**Results for crystals that contain gallium: refractive index and maximum zone-centre phonon frequency without LO shift**

Runs in VASP with PBEsol gave the refractive index and maximum zone-centre phonon frequency without LO shift of the 12 crystals that contain gallium listed in the table.

```
crystal,long-wavelength refractive index,"max. phonon at Γ, no LO shift (cm⁻¹)"
Sc2GaInO6 (R3),2.174,633.4
Al5GaP6 (Pmm2),2.948,453.6
Ga2CdO4 (spinel),2.144,692.9
YGa2InO6 (R3),2.138,620.6
AlGaCu2O4 (P2/m),2.403,728.6
Y2ScGaN4 (C2/m),3.193,596.7
Al3GaP4 (Cm),2.991,434.1
LuGaO3 (R-3c),2.154,704.6
Sc2AlGa3N6 (P2/m),2.979,707.7
ScGaIn2O6 (R3),2.183,617.4
Li2GaInO4 (P2/m),1.996,551.5
GaIn3O6 (R3),2.228,607.9
```

At the top of the range for refractive index stood Y2ScGaN4 with 3.193, and at the bottom stood Li2GaInO4 with 1.996. No clear relation between the refractive index and the maximum zone-centre phonon frequency without LO shift was seen in this table.